Here we look at 10 crystals that contain lanthanum. Their band gap and effective electron mass, as listed below, are results of calculations with LDA, performed in FLEUR MaX-R8.1. Before these calculations were made, the structures were relaxed with PBE.

| crystal | structure | band gap (eV) | electron mass (mₑ) |
|---|---|---|---|
| LaLuAl2O6 | Imm2 | 4.382 | 0.95 |
| KLaTeS | R3m | 1.638 | 0.69 |
| LaZnPO | P4/nmm | 0.476 | 0.24 |
| LaLuAl2O6 | I-42m | 3.788 | 0.73 |
| LaAl2BiO6 | Imm2 | 2.806 | 0.36 |
| La2AlGaO6 | R-3 | 4.258 | 1.95 |
| LaLuMgO4 | I4mm | 2.833 | 0.56 |
| LaYMgO4 | I4mm | 2.700 | 0.55 |
| La4N3F3 | P2/m | 0.841 | 0.57 |
| LaScAl2O6 | Imm2 | 3.638 | 1.67 |

The band gap ranges from 0.476 eV for LaZnPO to 4.382 eV for LaLuAl2O6 (Imm2). When we compare effective electron mass and band gap, we find that the two tend to rise together: a larger effective electron mass mostly goes with a larger band gap. The tendency does not hold for every pair. Compare La4N3F3 and LaAl2BiO6: La4N3F3 has the larger effective electron mass (0.57 mₑ against 0.36 mₑ), while its band gap is smaller (0.841 eV against 2.806 eV). Averaged over the 5 crystals that contain aluminium, the band gap comes to 3.774 eV, compared with 1.698 eV for the others. For LaLuMgO4 the effective electron mass is 0.56 mₑ and for La4N3F3 it is 0.57 mₑ, almost the same value. The band gap, on the other hand, is 2.833 eV for LaLuMgO4 and 0.841 eV for La4N3F3. Not every crystal in this list is known to be makeable. Calculations of this kind cannot decide that, and some of these crystals exist only on paper.